Crystals that contain sulfur: band gap and effective electron mass

Using VASP and the r2SCAN method, we computed the band gap and effective electron mass for 11 crystals that contain sulfur, and the table gathers them in one place. One column is different in kind: the mean atomic mass is simply worked out from the formula of each crystal.

```
crystal      structure  band gap (eV)  mean atomic mass (u)  electron mass (mₑ)
Na4SeSO8          F222           4.64                    24               0.647
LaSO              Cmce           1.86                    62               0.666
ScInAg2S4         P2/m           1.33                    63               0.363
Zn3Se2S         Cmc2_1           2.20                    64               0.149
LuYS3              R32           2.86                    72               0.915
SrHfS3            P3m1           1.51                    72               0.864
Al2Hg3S6            R3           1.50                    77               0.220
ZnHgS2             R3m           0.78                    83               0.102
ZnCd3TeSe2S         Pm           0.86                    90               0.106
Zn3Cd3Te4S2         Pm           0.64                    92               0.127
AgHgSCl           Pmma           1.68                    94               0.363
```

The band gap and the effective electron mass are broadly linked, in that crystals with a larger band gap mostly show a larger effective electron mass. Compare Zn3Se2S and SrHfS3: the band gap is larger for Zn3Se2S (2.20 eV, against 1.51 eV), while the effective electron mass is smaller (0.149 mₑ, against 0.864 mₑ).